Table of defect formation energy and maximum shift of a host atom for point defects in crystals that contain nitrogen

VASP 6.6.1 calculations with PBEsol supplied the defect formation energy and maximum shift of a host atom of the 10 point defects in crystals that contain nitrogen tabulated below.

| crystal | crystal structure | defect | defect formation energy (eV) | max. shift of a host atom (Å) |
|---|---|---|---|---|
| Nb2N | P-31m | Nb interstitial, cell of 28 atoms | 9.8 | 0.421 |
| AlGaInN3 | P3m1 | In vacancy (site 2 of 2), cell of 35 atoms | 5.7 | 0.176 |
| YSc4GaN6 | P2/m | N vacancy (site 4 of 4), cell of 23 atoms | 3.9 | 0.164 |
| Mg4Si3SnN8 | P-4 | N vacancy (next to 1 Si), cell of 31 atoms | 3.5 | 0.299 |
| TaVN2 | P-6m2 | Ta vacancy, cell of 35 atoms | 3.5 | 0.131 |
| ZrHfN2 | P4/nmm | Hf vacancy, cell of 31 atoms | 3.0 | 0.083 |
| Ta5NbC3N3 | Imm2 | N vacancy (next to 5 Ta), cell of 35 atoms | 2.9 | 0.112 |
| ScZr2CN2 | P3m1 | C vacancy, cell of 23 atoms | 1.2 | 0.091 |
| HfTi2CN2 | I4mm | Ti-on-Hf antisite, cell of 30 atoms | 0.2 | 0.042 |
| ScAl4InN6 | P3m1 | Sc-on-Al antisite (site 3 of 4), cell of 36 atoms | -0.4 | 0.161 |

In most cases, a crystal whose maximum shift of a host atom is larger also has a higher defect formation energy. The Sc-on-Al antisite in ScAl4InN6 runs against this tendency: its maximum shift of a host atom of 0.161 Å is larger than that of the Hf vacancy in ZrHfN2 (0.083 Å), yet its defect formation energy, -0.4 eV, is lower than the 3.0 eV of the Hf vacancy in ZrHfN2.

A mean maximum shift of a host atom of 0.082 Å holds for the 3 crystals that contain carbon. For the remaining crystals it is 0.205 Å. Similar maximum shift of a host atom does not imply similar defect formation energy: the N vacancy in YSc4GaN6 (0.164 Å, 3.9 eV) and the Sc-on-Al antisite in ScAl4InN6 (0.161 Å, -0.4 eV) show this. The Nb interstitial in Nb2N shows the largest maximum shift of a host atom in the table (0.421 Å), while the Ti-on-Hf antisite in HfTi2CN2 shows the smallest (0.042 Å).

The defects are neutral, and their energies are for atoms exchanged with the pure elements.